Density of states near the Fermi level and work function for a set of films that contain oxygen

This table holds calculated values of the density of states near the Fermi level and work function for 9 films that contain oxygen, obtained with r2SCAN in VASP. For the structures, we rely on a prior relaxation with PBEsol.

| crystal | crystal structure | film | DOS within 0.2 eV of the Fermi level (states/eV per atom) | work function (eV) |
|---|---|---|---|---|
| MgCu2O3(010) | Pmmn | 4.7 Å | 0.94 | 5.788 |
| SrRuO3(001) | Pnma | 5.5 Å | 0.84 | 4.350 |
| AuO2(001) | I4_1/amd | 9.5 Å | 0.80 | 6.653 |
| NbO(110) | Pm-3m | 6.9 Å | 0.65 | 2.994 |
| TiRuO4(110) | I4_1md | 9.3 Å | 0.53 | 6.553 |
| HfWO4(100) | Cmmm | 10.1 Å | 0.45 | 4.778 |
| TaNbW2O8(010) | Cmm2 | 10.5 Å | 0.39 | 4.398 |
| IrWO4(010) | Cmmm | 13.4 Å | 0.28 | 4.764 |
| TaWO4(110) | I4_1md | 7.4 Å | 0.20 | 4.877 |

AuO2(001) has the largest work function in the table, 6.653 eV, and NbO(110) has the smallest, 2.994 eV. We find no clear connection between the work function and the density of states near the Fermi level of these crystals. The work function hardly separates SrRuO3(001) (4.350 eV) from TaNbW2O8(010) (4.398 eV), yet their density of states near the Fermi level does: 0.84 states/eV per atom against 0.39 states/eV per atom.